# Computed band gaps of crystals of three elements

Listed below are 15 crystals of three elements together with their band gaps. The values come from HSE06@PBE calculations performed in GPAW 26.7.0. All calculations start from structures relaxed with r2SCAN+rVV10. The mean atomic mass requires no calculation beyond the chemical formula of each crystal.

```
crystal   structure  band gap (eV)  mean atomic mass (u)
CdPbTe2          Cm           1.04                   144
HgPbSe2          Cm           1.05                   141
Mo2Te3Se       P3m1           1.08                   109
MgPbSe2          Cm           1.03                    97
SnPbO2         Pmma           0.89                    89
Pb3TeO6        Cmcm           2.16                    85
ZnPbS2         P3m1           1.41                    84
Hg2MoO4        C2/c           2.55                    80
BePbS2         P3m1           1.26                    70
GeSnS3       P2_1/c           2.14                    58
GaInN2        P-62m           1.36                    53
SnPS3           R-3           2.10                    49
WMoO6        Pmn2_1           3.00                    47
AlBN2         P-62m           3.91                    16
AlB2N3           Cm           3.64                    15
```

Taken as a whole, the entries with a higher mean atomic mass show a smaller band gap in most cases. Pb3TeO6 and GaInN2 run counter to this tendency. Pb3TeO6 has the higher mean atomic mass of the two, 85 u against 53 u, but a larger band gap, 2.16 eV against 1.36 eV. Another exception concerns HgPbSe2 and SnPbO2. Although the mean atomic mass of HgPbSe2 (141 u) is higher than that of SnPbO2 (89 u), the band gap of HgPbSe2 (1.05 eV) is larger than that of SnPbO2 (0.89 eV). Of the crystals in the table, 3 contain nitrogen. Their mean band gap is 2.97 eV, while that of the rest is 1.64 eV.